# Density and lattice parameter a of crystals of the Cu3Au type

For 7 crystals of the Cu3Au type the table gives density and lattice parameter a. The numbers were calculated with r2SCAN, run in GPAW.

| crystal | density (g/cm³) | a (Å) |
|---|---|---|
| BaPb3 | 9.5 | 5.1063 |
| SrPb3 | 9.4 | 5.0003 |
| BaBi3 | 9.2 | 5.1578 |
| NaGe3 | 5.2 | 4.2440 |
| AlCu3 | 7.4 | 3.6489 |
| CaPb3 | 9.3 | 4.9116 |
| Ga3Rh | 8.8 | 3.8975 |

The largest lattice parameter a belongs to BaBi3, at 5.1578 Å, and the smallest lattice parameter a to AlCu3, at 3.6489 Å. On the whole, the crystals with a higher density are also the ones with a larger lattice parameter a. Compare SrPb3 and BaBi3. The density of SrPb3 is higher (9.4 g/cm³ against 9.2 g/cm³), but its lattice parameter a is smaller (5.0003 Å against 5.1578 Å).